Mean nearest-neighbour distance, layer spacing, energy above the bulk and band gap of sheets that contain bismuth

The mean nearest-neighbour distance, layer spacing, energy above the bulk and band gap of 8 sheets that contain bismuth in this table come from r2SCAN+rVV10 calculations in VASP.

| crystal | form | mean nearest-neighbour distance (Å) | layer spacing (Å) | energy above the bulk (J/m²) | band gap (eV) |
|---|---|---|---|---|---|
| NbSn2BiO6 | 2 layers | 2.064 | 6.6732 | 0.27 | 2.03 |
| Bi2Se2S | 2 layers | 2.872 | 9.7169 | 0.29 | 0.86 |
| AgBiP2Se6 | 2 layers | 2.327 | 6.7598 | 0.28 | 1.77 |
| Ge2Bi2Se5 | 2 layers | 2.826 | 16.3387 | 0.29 | 0.69 |
| BiTeCl | 3 layers | 2.968 | 6.3454 | 0.33 | 0.44 |
| GeBi2Se4 | 2 layers | 2.815 | 13.4645 | 0.36 | 0.00 |
| Bi2S3 | 2 layers | 2.776 | 9.3950 | 0.28 | 1.10 |
| BiTeI | 2 layers | 3.117 | 7.0713 | 0.25 | 1.45 |

The band gap and the energy above the bulk tend to move in opposite directions: a larger band gap mostly comes with a lower energy above the bulk. NbSn2BiO6 does not fit this trend. Its band gap is larger than that of BiTeI (2.03 eV against 1.45 eV), yet its energy above the bulk is higher (0.27 J/m² against 0.25 J/m²). Band gap ranges from 0.00 eV for GeBi2Se4 to 2.03 eV for NbSn2BiO6.